### A table of point defects in crystals that contain selenium with their change in volume per atom and distance to the site's neighbours

Let us work through a set of 7 point defects in crystals that contain selenium. Their change in volume per atom and distance to the site's neighbours were calculated with the unnamed plane-wave code at the r2SCAN+D3(BJ) level and are listed below.

```
crystal     crystal structure                      defect  change in volume (%)  mean distance to neighbours (Å)
TiSe2                    R-3m  Nb-doped, cell of 36 atoms                 -0.12                           2.5808
Pt5Te2Se8                P3m1  Cl-doped, cell of 60 atoms                  0.44                           2.5926
TiSe5                    Cmcm                       5% Te                  1.45                           2.7087
GeSeS                   P-3m1                    12.5% In                  1.82                           2.6482
TaSe2                     R3m                     6.25% P                 -0.90                           2.4387
Cu2ZnSnSe4                I-4   I-doped, cell of 40 atoms                  2.17                           2.7782
InSe                    P-6m2                     6.25% Y                  0.58                           2.8078
```

As a rule, change in volume per atom and distance to the site's neighbours move together in this table. A larger change in volume per atom tends to come with a larger distance to the site's neighbours, though not in every case. An exception appears with GeSeS with 12.5% In and InSe with 6.25% Y. Although GeSeS with 12.5% In has the larger change in volume per atom (1.82 % against 0.58 %), its distance to the site's neighbours of 2.6482 Å is smaller than the 2.8078 Å of InSe with 6.25% Y. Reading down the change in volume per atom column, I-doped Cu2ZnSnSe4 has the largest value at 2.17 %, and TaSe2 with 6.25% P has the smallest at -0.90 %.